# Point defects in crystals that contain oxygen: change in volume per atom, maximum gap near the Fermi level and distance to the site's neighbours

For 9 point defects in crystals that contain oxygen I calculated the change in volume per atom, maximum gap near the Fermi level and distance to the site's neighbours with r2SCAN, running the calculations in VASP. The table lists the results.

| crystal | crystal structure | defect | change in volume (%) | max. gap near the Fermi level (eV) | mean distance to neighbours (Å) |
|---|---|---|---|---|---|
| CaZn3O4 | R3m | 25% F | 7.335 | 0.802 | 2.1725 |
| Mg4Zn3O7 | R3m | 14.3% N | 0.954 | 0.969 | 2.1592 |
| InAgO2 | R-3m | 25% Mg | -4.633 | 1.360 | 2.1194 |
| MgZn3O4 | P3m1 | Al-doped, cell of 32 atoms | -0.078 | 1.554 | 1.8037 |
| K2TaNbO6 | Fm-3m | Ba-doped, cell of 40 atoms | 1.008 | 2.348 | 2.8192 |
| MgZn2O3 | P2_1/m | Li-doped, cell of 24 atoms | -1.012 | 2.684 | 2.1490 |
| Ta2O5 | Pbam | W-doped, cell of 28 atoms | -0.213 | 3.216 | 1.8850 |
| Rb2MoO4 | C2/m | S-doped, cell of 28 atoms | 4.909 | 3.689 | 2.2155 |
| LaAlO3 | I4/mcm | 25% Ba | 2.076 | 4.358 | 2.7412 |

The distance to the site's neighbours is largest for Ba-doped K2TaNbO6, at 2.8192 Å, and smallest for Al-doped MgZn3O4, at 1.8037 Å. I see a tendency for crystals with a larger distance to the site's neighbours to have a larger change in volume per atom too, with some exceptions. Compare Ba-doped K2TaNbO6 with CaZn3O4 with 25% F. With 2.8192 Å against 2.1725 Å, Ba-doped K2TaNbO6 has a larger distance to the site's neighbours, yet its change in volume per atom of 1.008 % is smaller than the 7.335 % of CaZn3O4 with 25% F. InAgO2 with 25% Mg and Al-doped MgZn3O4 also go against the tendency. InAgO2 with 25% Mg has the larger distance to the site's neighbours (2.1194 Å against 1.8037 Å), yet its change in volume per atom of -4.633 % is smaller than that of Al-doped MgZn3O4, which is -0.078 %. The distance to the site's neighbours hardly differs between CaZn3O4 with 25% F and Li-doped MgZn2O3, at 2.1725 Å and 2.1490 Å, yet the change in volume per atom is 7.335 % for CaZn3O4 with 25% F and -1.012 % for Li-doped MgZn2O3.